**Effective hole mass and minimum direct gap of crystals of four elements**

The table holds calculated effective hole mass and minimum direct gap for 10 crystals of four elements. The method was RPBE, and the program was Quantum ESPRESSO 7.5. The structures used here come from an earlier relaxation with PBEsol.

```
crystal     structure  hole mass (mₑ)  minimum direct gap (eV)
Zn3HgSeS3        P3m1             0.4                      1.0
K3Mo2BrO7    P6_3/mmc             7.7                      3.2
Cs2LiBiBr6      Fm-3m             1.5                      3.4
Li2TaNbO6         R-3             1.8                      3.1
ZrTiGe2O6        I4mm             0.7                      2.7
Al2Ga2InP5        R3m             0.3                      1.4
YV2BiO8           I-4             1.5                      2.5
K3Mo2IO7     P6_3/mmc             6.0                      2.9
MgAlInO4          R3m             2.6                      3.0
TiHgB2O6          R-3             1.0                      2.5
```

The minimum direct gap ranges from 1.0 eV for Zn3HgSeS3 to 3.4 eV for Cs2LiBiBr6. As a rule, the minimum direct gap is larger in the crystals whose effective hole mass is larger. The rule is not strict. The trend has exceptions. One is K3Mo2IO7. Its effective hole mass is 6.0 mₑ, above the 1.5 mₑ of Cs2LiBiBr6. But its minimum direct gap, 2.9 eV, is smaller than the 3.4 eV of Cs2LiBiBr6. Now group the crystals. Those that contain oxygen number 7. Their minimum direct gap averages 2.8 eV, against 1.9 eV for the others.